Table of point defects in crystals that contain tantalum with their maximum shift of a host atom, defect formation energy and outward shift of the neighbours

Below you'll find maximum shift of a host atom, defect formation energy and outward shift of the neighbours for 9 point defects in crystals that contain tantalum. These are calculated values (MACE-MPA-0, run in MACE).

| crystal | crystal structure | defect | max. shift of a host atom (Å) | defect formation energy (eV) | mean outward shift of neighbours (Å) |
|---|---|---|---|---|---|
| Y2TaNbO8 | C2 | Nb vacancy, cell of 47 atoms | 0.40 | 15.66 | 0.25 |
| Ba4Ta2O9 | P6_3/m | Ba vacancy (site 2 of 3), cell of 29 atoms | 0.36 | 6.62 | 0.22 |
| ZrTa3C4 | P2_1/m | Ta vacancy (site 2 of 3), cell of 31 atoms | 0.11 | 4.94 | 0.08 |
| ZrTa7C8 | I4/mmm | Ta vacancy (site 3 of 3), cell of 31 atoms | 0.08 | 4.71 | 0.07 |
| TaNb3N4 | Pmm2 | Nb vacancy (site 1 of 3), cell of 31 atoms | 0.10 | 2.37 | 0.06 |
| Ti3Ta3Al2C4 | P-3m1 | Ti vacancy (3-fold site), cell of 47 atoms | 0.04 | 4.47 | 0.04 |
| TaNbN2 | P-6m2 | Nb-on-Ta antisite, cell of 36 atoms | 0.02 | 0.04 | 0.02 |
| LaScTa2O8 | Cm | O vacancy (site 1 of 8), cell of 23 atoms | 0.73 | 6.02 | 0.00 |
| TaNbCo4 | F-43m | Co-on-Nb antisite, cell of 24 atoms | 0.21 | 0.52 | -0.04 |

Going up in maximum shift of a host atom, the defect formation energy mostly goes up as well: a larger maximum shift of a host atom tends to come with a higher defect formation energy. A case that breaks the pattern is the Co-on-Nb antisite in TaNbCo4. Its maximum shift of a host atom is larger than that of the Ta vacancy in ZrTa7C8 (0.21 Å vs. 0.08 Å), and still its defect formation energy is lower, 0.52 eV against 4.71 eV for the Ta vacancy in ZrTa7C8. At the top end for defect formation energy is the Nb vacancy in Y2TaNbO8 with 15.66 eV. At the bottom is the Nb-on-Ta antisite in TaNbN2 with 0.04 eV. Averaged over the 3 crystals that contain oxygen, the defect formation energy is 9.43 eV, compared with 2.84 eV for the others.

Note on the defects: they are neutral, and the reference for added or removed atoms is the pure elements.